Table of Poisson's ratio and volume per atom for crystals that contain beryllium

The values in this table are calculated Poisson's ratio and volume per atom for 20 crystals that contain beryllium, obtained with PET-OMat-S+D3(BJ) as implemented in UPET 0.3.1.

```
crystal,structure,Poisson's ratio,volume per atom (Å³)
Be2IBr3,Cm,0.2570,28.50
BeCd2Te2Se,P3m1,0.3527,28.08
Be4IBr6Cl,Pm,0.2470,26.93
Be2SbI,P3m1,0.2293,23.92
BeCd5SeS5,Cm,0.3602,23.52
NaBeBi,P6_3/mmc,0.1784,23.48
ZnBeTeSe,P3m1,0.2811,22.19
BeTe2,Pa-3,0.2576,22.12
Zn4Be2Cd3Hg3S12,Cm,0.3460,21.23
MgZn3Be2Se6,P31m,0.3021,20.98
ZnBeCdHgS4,Cm,0.3487,20.71
BeWO4,F-43m,0.3459,20.52
BeMoO4,F-43m,0.3435,19.77
Be2PI,P3m1,0.2941,19.59
Zn2BeSe2S,Imm2,0.2913,19.50
ZnBe3Te2S2,R3m,0.2527,19.15
Zn3BeSeS3,R3m,0.2913,18.69
Zn2BeSeS2,P3m1,0.2915,18.62
Zn2BeS3,R3m,0.2924,17.60
Zn2BeS3,P3m1,0.2951,17.59
```

The highest Poisson's ratio in the table belongs to BeCd5SeS5, at 0.3602, and the lowest to NaBeBi, at 0.1784. No clear connection between the Poisson's ratio and the volume per atom appears in these data.